For 8 crystals that contain strontium, we calculated the band gap and formation energy with PBEsol, using Quantum ESPRESSO 7.5. The results are collected in the table that follows. One column is different in kind: the mean atomic mass is simply worked out from the formula of each crystal.

| crystal | mean atomic mass (u) | band gap (eV) | formation energy (eV/atom) |
|---|---|---|---|
| SrZrPt4 (F-43m) | 159.86 | 0.00 | −0.70 |
| Sr2ZrTiO6 (Pmm2) | 41.03 | 2.55 | −3.30 |
| SrCaCu4Si4 (Cmmm) | 49.42 | 0.00 | −0.43 |
| SrLi2Nb2Se7 (I4/mmm) | 70.01 | 0.00 | −0.88 |
| SrCa6Cd (P4/mmm) | 55.06 | 0.00 | −0.04 |
| SrCl2 (P-62m) | 52.84 | 4.66 | −2.56 |
| SrGa4 (I4/mmm) | 73.30 | 0.00 | −0.45 |
| SrPbTe2 (R-3m) | 137.50 | 1.48 | −1.03 |

The highest formation energy belongs to SrCa6Cd (−0.04 eV/atom), while Sr2ZrTiO6 has the lowest (−3.30 eV/atom). On the whole, the band gap and the formation energy move in opposite directions: where the band gap is larger, the formation energy is usually lower. One exception is SrCl2. Its band gap of 4.66 eV is larger than the 2.55 eV of Sr2ZrTiO6, but its formation energy, at −2.56 eV/atom, is higher than that of Sr2ZrTiO6, at −3.30 eV/atom.